Crystals of space group P2/m: mean nearest-neighbour distance and minimum optical phonon frequency

Below are PET-OMat-S results for 10 crystals of space group P2/m. The calculations were run in UPET and give the mean nearest-neighbour distance and minimum optical phonon frequency of each crystal.

```
crystal     mean nearest-neighbour distance (Å)  min. optical phonon at Γ (cm⁻¹)
BaCaMg4Bi4                                 3.05                             45.2
Fe2CoPt                                    2.61                             77.7
TiTaPt2Si4                                 2.53                             70.3
PdPtTe2S2                                  2.50                             81.4
VCuI2F                                     2.47                           -162.8
Cr3CoAs4                                   2.47                            -99.8
Y4Sc3GaN8                                  2.30                            -72.1
ZrTi2VN4                                   2.14                            -43.8
Li4LaNbN4                                  2.05                           -241.9
NbV3O8                                     1.93                           -106.8
```

Of all crystals listed, BaCaMg4Bi4 has the largest mean nearest-neighbour distance (3.05 Å). NbV3O8 has the smallest mean nearest-neighbour distance (1.93 Å). Crystals with a larger mean nearest-neighbour distance tend to have a higher minimum optical phonon frequency. The trend is not strict. An example against the trend is BaCaMg4Bi4. Its mean nearest-neighbour distance of 3.05 Å exceeds the 2.50 Å of PdPtTe2S2. Its minimum optical phonon frequency of 45.2 cm⁻¹ is nonetheless lower than that of PdPtTe2S2, which is 81.4 cm⁻¹. Compare PdPtTe2S2 and Cr3CoAs4. Their mean nearest-neighbour distances are 2.50 Å and 2.47 Å, nearly equal. Their minimum optical phonon frequencies are 81.4 cm⁻¹ and -99.8 cm⁻¹, clearly different. Some phonon frequencies in the table may be negative. These are imaginary frequencies. Their presence means the structure cannot be stable in the form shown.